Lattice parameter a, density and minimum optical phonon frequency of crystals with the cubic perovskite structure

For this part of the report, 6 crystals with the cubic perovskite structure were calculated with PET-MAD-S 1.6+D3(BJ) in UPET, and their lattice parameter a, density and minimum optical phonon frequency are given in the table.

```json
[
  {"crystal": "BaSnO3", "a (Å)": 4.1183, "density (g/cm³)": 7.2, "min. optical phonon at Γ (cm⁻¹)": 133},
  {"crystal": "BaZrO3", "a (Å)": 4.1904, "density (g/cm³)": 6.2, "min. optical phonon at Γ (cm⁻¹)": 110},
  {"crystal": "CsCdF3", "a (Å)": 4.4563, "density (g/cm³)": 5.7, "min. optical phonon at Γ (cm⁻¹)": 84},
  {"crystal": "CsCaCl3", "a (Å)": 5.3724, "density (g/cm³)": 3.0, "min. optical phonon at Γ (cm⁻¹)": 55},
  {"crystal": "NaCdF3", "a (Å)": 4.3294, "density (g/cm³)": 3.9, "min. optical phonon at Γ (cm⁻¹)": -135},
  {"crystal": "KNbO3", "a (Å)": 3.9893, "density (g/cm³)": 4.7, "min. optical phonon at Γ (cm⁻¹)": -198}
]
```

BaSnO3 had the highest minimum optical phonon frequency of all the crystals, 133 cm⁻¹, whereas the minimum optical phonon frequency of KNbO3 was the lowest, -198 cm⁻¹. When the crystals were compared, those with a higher minimum optical phonon frequency mostly also had a higher density. The trend was broken by CsCaCl3 and KNbO3: although the minimum optical phonon frequency of CsCaCl3 (55 cm⁻¹) was higher than that of KNbO3 (-198 cm⁻¹), its density (3.0 g/cm³) was lower than that of KNbO3 (4.7 g/cm³).

Some frequencies in the phonon table were listed as negative. These were imaginary frequencies, and they showed that the structure was not stable in the form we calculated.